Runs in VASP with PBEsol gave the lattice parameter a, minimum direct gap and effective electron mass of the 8 crystals of space group Fm-3m that contain chlorine listed in the table.

```
crystal	a (Å)	minimum direct gap (eV)	electron mass (mₑ)
Ag2PtCl6	9.260	1.26	0.5
Rb2PdCl6	9.838	1.18	0.7
Cs2SeCl6	10.255	2.80	0.6
Rb2InAgCl6	10.304	0.76	0.3
Cs2PbCl6	10.422	1.32	0.5
K3InCl6	10.786	3.68	0.5
Cs2CdPbCl6	10.816	3.18	0.3
RbK2BiCl6	11.413	3.89	0.7
```

RbK2BiCl6 came out with the largest lattice parameter a (11.413 Å), while Ag2PtCl6 had the smallest lattice parameter a (9.260 Å). Crystals with a larger minimum direct gap mostly had a larger lattice parameter a as well. One case ran the other way: Ag2PtCl6, with the larger minimum direct gap (1.26 eV against 0.76 eV for Rb2InAgCl6), had a lattice parameter a of 9.260 Å, smaller than the 10.304 Å of Rb2InAgCl6.